Crystals of three elements: degree of spin polarisation near the Fermi level, density of states near the Fermi level and net spin moment per atom from calculation

Using HSE06 as implemented in the unnamed code, we computed the degree of spin polarisation near the Fermi level, density of states near the Fermi level and net spin moment per atom of 12 crystals of three elements, and the table shows them side by side. All geometries had first been relaxed with PBEsol, a different method from the one used here. No calculation is behind the mean atomic mass. The formula of each crystal determines it.

<table>
<tr><th>crystal</th><th>structure</th><th>degree of spin polarisation (%)</th><th>mean atomic mass (u)</th><th>DOS within 0.2 eV of the Fermi level (states/eV per atom)</th><th>net moment per atom (μB)</th></tr>
<tr><td>MnAlCo2</td><td>Heusler</td><td>57.20</td><td>49.9</td><td>0.73</td><td>1.322</td></tr>
<tr><td>Mn4Co3Pd</td><td>P4/mmm</td><td>61.80</td><td>62.9</td><td>0.55</td><td>2.465</td></tr>
<tr><td>Mn4Co3Pt</td><td>P4/mmm</td><td>58.44</td><td>74.0</td><td>0.54</td><td>2.455</td></tr>
<tr><td>Mn4Co3Ni</td><td>P4/mmm</td><td>58.45</td><td>56.9</td><td>0.50</td><td>2.453</td></tr>
<tr><td>LaMnGe</td><td>P4/nmm</td><td>50.20</td><td>88.8</td><td>0.37</td><td>1.269</td></tr>
<tr><td>Sc2AlCo</td><td>P4/mmm</td><td>4.03</td><td>44.0</td><td>0.35</td><td>0.275</td></tr>
<tr><td>MnAlGe</td><td>P4/nmm</td><td>32.92</td><td>51.5</td><td>0.33</td><td>1.042</td></tr>
<tr><td>Mn2SiGe</td><td>P2_1</td><td>13.87</td><td>52.6</td><td>0.30</td><td>1.198</td></tr>
<tr><td>Mn3ZnGe2</td><td>P6/mmm</td><td>9.72</td><td>62.6</td><td>0.30</td><td>1.452</td></tr>
<tr><td>Co3Ni4Cu</td><td>P2/m</td><td>15.83</td><td>59.4</td><td>0.26</td><td>1.110</td></tr>
<tr><td>Co3Ni4Pd</td><td>P2/m</td><td>7.62</td><td>64.7</td><td>0.24</td><td>1.159</td></tr>
<tr><td>MnCoGe</td><td>P6_3/mmc</td><td>3.08</td><td>62.2</td><td>0.22</td><td>1.493</td></tr>
</table>

The highest density of states near the Fermi level in the table belongs to MnAlCo2, at 0.73 states/eV per atom, and the lowest density of states near the Fermi level to MnCoGe, at 0.22 states/eV per atom. Where the degree of spin polarisation near the Fermi level is higher, the density of states near the Fermi level is usually higher too.

The rule does not hold for every pair. Co3Ni4Cu has a higher degree of spin polarisation near the Fermi level than Sc2AlCo (15.83 % against 4.03 %), yet a lower density of states near the Fermi level (0.26 states/eV per atom against 0.35 states/eV per atom). Mn4Co3Ni and MnAlCo2 likewise do not follow the rule. The degree of spin polarisation near the Fermi level of Mn4Co3Ni is 58.45 % and thus higher than that of MnAlCo2 at 57.20 %, whereas the density of states near the Fermi level of Mn4Co3Ni, 0.50 states/eV per atom, is lower than that of MnAlCo2, 0.73 states/eV per atom. No simple trend in density of states near the Fermi level appears down the group: Mn4Co3Ni 0.50 states/eV per atom, Mn4Co3Pd 0.55 states/eV per atom, Mn4Co3Pt 0.54 states/eV per atom.